**Calculated band gap, ionisation energy and electron affinity for films that contain oxygen**

For 13 films that contain oxygen, the band gap, ionisation energy and electron affinity were calculated with LDA in CP2K, and the results are collected below. The calculations use crystal structures that had already been relaxed with another method, HSE06.

```
crystal          crystal structure    film  band gap (eV)  ionisation energy (eV)  electron affinity (eV)
ScVO4(001)                  I4_1/a   7.9 Å            2.5                     8.1                     5.7
MgNiO3(0001)                   R-3   9.0 Å            1.2                     7.9                     6.6
SnO2(110)                     Pbcn   7.3 Å            1.3                     7.6                     6.4
Bi2SeO6(110)                  Ccce   8.0 Å            2.5                     6.9                     4.4
Pb3O4(100)                    Pbam  17.0 Å            1.3                     6.5                     5.2
InBiO3(11-20)                  R3c   8.8 Å            2.3                     6.5                     4.1
Y2ZnNiO6(11-20)                R-3   5.4 Å            0.4                     6.4                     6.0
Zn2GaNO2(100)               Cmc2_1   4.8 Å            1.7                     5.8                     4.1
LaBiO4(001)                   C2/c   6.2 Å            0.8                     5.8                     5.0
ZnAlNO(100)                 Pca2_1  13.7 Å            1.7                     5.8                     4.1
SnPb3O6(11-20)                 R-3  11.9 Å            0.9                     5.5                     4.6
Bi2SO2(100)                   Pnnm   7.6 Å            1.5                     5.3                     3.8
MgVO3(010)                    Cmcm  20.3 Å            0.5                     4.5                     4.0
```

Among these crystals, Bi2SO2(100) has the smallest electron affinity, 3.8 eV, and MgNiO3(0001) the largest, 6.6 eV. The electron affinity and the ionisation energy largely go together: a larger electron affinity usually comes with a higher ionisation energy. Not every pair fits, however. Compared with InBiO3(11-20), LaBiO4(001) has the larger electron affinity, 5.0 eV against 4.1 eV, and still its ionisation energy of 5.8 eV is lower than the 6.5 eV of InBiO3(11-20).